### Worked example: density, effective hole mass and mean nearest-neighbour distance of crystals that contain hafnium

This table gives calculated values of density, effective hole mass and mean nearest-neighbour distance for 8 crystals that contain hafnium. The calculations were done with PBE+D3(BJ) in GPAW 26.7.0. Bear in mind that the mean atomic mass needs no calculation of this kind, since it comes straight from the formula.

```
crystal       structure  density (g/cm³)  mean atomic mass (u)  hole mass (mₑ)  mean nearest-neighbour distance (Å)
HfSb2H2O6         P-3m1              5.1                    47             2.5                               1.8201
Hf3TiS8            P2/m              5.6                    70             0.6                               2.4916
HfPt2SnS8          C2/m              6.5                    79             0.6                               2.4326
ZrHfSn3Se5S5       P3m1              5.5                    79             0.3                               2.6251
ZrHf3Se2S6           Pm              6.1                    81             0.4                               2.5609
Hf3SnSe5S3         P3m1              6.7                    95             0.7                               2.6169
HfPtSe2S2          P2/m              7.7                    99             0.5                               2.4915
Hf2Se3S            P3m1              7.3                   104             0.3                               2.6271
```

The 5 crystals that contain selenium have a mean effective hole mass of 0.4 mₑ, while the rest have a mean of 1.2 mₑ. As a rule, crystals with a larger effective hole mass have a smaller mean nearest-neighbour distance, though there are exceptions. Compare Hf3SnSe5S3 with HfPtSe2S2. Although Hf3SnSe5S3 has the larger effective hole mass of the two (0.7 mₑ and 0.5 mₑ), its mean nearest-neighbour distance of 2.6169 Å is larger than the 2.4915 Å of HfPtSe2S2.